We start from 11 films that contain magnesium. For each of them the table gives the electron affinity, ionisation energy and band gap, calculated at the HSE06@PBE level with GPAW 26.7.0. The structures used here were not relaxed with the same method: they had been relaxed with r2SCAN beforehand.

\begin{tabular}{lrrrrr}
\hline
crystal & crystal structure & film & electron affinity (eV) & ionisation energy (eV) & band gap (eV) \\
\hline
MgPbSeS(11-20) & P-6m2 & 3.9 Å & 3.126 & 5.9 & 2.8 \\
MgSe(110) & zinc blende & 12.6 Å & 3.183 & 6.9 & 3.7 \\
Mg2PCl(11-20) & P-6m2 & 13.4 Å & 3.117 & 5.4 & 2.3 \\
MgCdS2(11-20) & P3m1 & 8.1 Å & 3.546 & 7.0 & 3.5 \\
MgCdTe2(11-20) & P3m1 & 4.6 Å & 2.974 & 6.3 & 3.3 \\
MgF2(101) & rutile & 10.3 Å & 1.840 & 10.2 & 8.4 \\
Mg2Ge(111) & antifluorite & 14.7 Å & 2.621 & 3.5 & 0.9 \\
MgTe2(110) & Pa-3 & 9.9 Å & 3.599 & 5.4 & 1.8 \\
MgS(10-10) & wurtzite & 10.5 Å & 2.801 & 7.1 & 4.3 \\
MgGeN2(11-20) & R3m & 9.6 Å & 3.829 & 5.8 & 1.9 \\
MgHg2S3(11-20) & P3m1 & 8.2 Å & 4.287 & 6.5 & 2.2 \\
\hline
\end{tabular}

Crystals with a larger band gap mostly have a higher ionisation energy as well, although this is a tendency rather than a strict rule. A counterexample is found in MgPbSeS(11-20) and MgHg2S3(11-20): 2.8 eV against 2.2 eV in band gap, so MgPbSeS(11-20) has the larger band gap, but 5.9 eV against 6.5 eV in ionisation energy, so its ionisation energy is lower.